This table contains 9 crystals of space group Amm2 that contain chlorine and their effective hole mass, band gap and mean nearest-neighbour distance, each calculated with rev-vdW-DF2 in VASP.

| crystal | hole mass (mₑ) | band gap (eV) | mean nearest-neighbour distance (Å) |
|---|---|---|---|
| Co2I3Cl3 | 1.8 | 0.542 | 2.39 |
| Co2BrCl5 | 5.5 | 0.768 | 2.26 |
| Cr3AlCl4O4 | 1.0 | 0.837 | 2.07 |
| Cr2I3Cl3 | 2.1 | 0.863 | 2.50 |
| In2ICl | 0.3 | 1.023 | 3.02 |
| In2BrCl | 0.3 | 1.114 | 2.94 |
| Tl2ICl | 0.4 | 1.515 | 3.14 |
| KInBrCl | 0.4 | 1.621 | 3.07 |
| NaInBrCl | 0.6 | 1.910 | 2.86 |

Crystals with a larger band gap tend to have a larger mean nearest-neighbour distance. The tendency does not hold for Cr3AlCl4O4 and Co2I3Cl3. The band gap of Cr3AlCl4O4 is larger, 0.837 eV against 0.542 eV, but its mean nearest-neighbour distance, 2.07 Å, is smaller than that of Co2I3Cl3, 2.39 Å. The mean band gap is 1.417 eV among the 4 crystals that contain indium and 0.905 eV among the others. The largest band gap in the table belongs to NaInBrCl, at 1.910 eV. The smallest band gap belongs to Co2I3Cl3, at 0.542 eV.